Crystals that contain sulfur compared by mean nearest-neighbour distance, band gap and density

Calculated values of mean nearest-neighbour distance, band gap and density for 12 crystals that contain sulfur are collected in the table. The calculations used HSE06 in the unnamed plane-wave code.

<table>
<tr><th>crystal</th><th>structure</th><th>mean nearest-neighbour distance (Å)</th><th>band gap (eV)</th><th>density (g/cm³)</th></tr>
<tr><td>AlGa3Cd4As4S4</td><td>R3m</td><td>2.42</td><td>1.5</td><td>4.81</td></tr>
<tr><td>InS</td><td>Pnnm</td><td>2.52</td><td>2.5</td><td>4.80</td></tr>
<tr><td>InAgS2</td><td>I-42d</td><td>2.50</td><td>1.5</td><td>4.80</td></tr>
<tr><td>Sn4TeSeS6</td><td>R3m</td><td>2.61</td><td>1.1</td><td>4.78</td></tr>
<tr><td>Ag3AsS4</td><td>Pmn2_1</td><td>2.32</td><td>1.7</td><td>4.74</td></tr>
<tr><td>CdAg2SiS4</td><td>I-42m</td><td>2.30</td><td>2.1</td><td>4.47</td></tr>
<tr><td>InCu2BS4</td><td>I-4</td><td>2.11</td><td>2.5</td><td>4.47</td></tr>
<tr><td>ZnS</td><td>R3m</td><td>2.35</td><td>3.3</td><td>4.05</td></tr>
<tr><td>Ba2MgS3</td><td>P-3m1</td><td>2.96</td><td>2.9</td><td>4.03</td></tr>
<tr><td>Mg2ZnCd2S5</td><td>Imm2</td><td>2.45</td><td>3.1</td><td>3.57</td></tr>
<tr><td>NaCdAgSiS4</td><td>I-4</td><td>2.32</td><td>2.6</td><td>3.56</td></tr>
<tr><td>Ca5SeS4</td><td>C2/m</td><td>2.85</td><td>3.2</td><td>2.85</td></tr>
</table>

Here, knowing the mean nearest-neighbour distance of a crystal says little about its band gap. Ba2MgS3 shows the largest mean nearest-neighbour distance here (2.96 Å), InCu2BS4 the smallest (2.11 Å). Calculations of this kind do not show whether all of these crystals can be made, and some of them exist only on paper.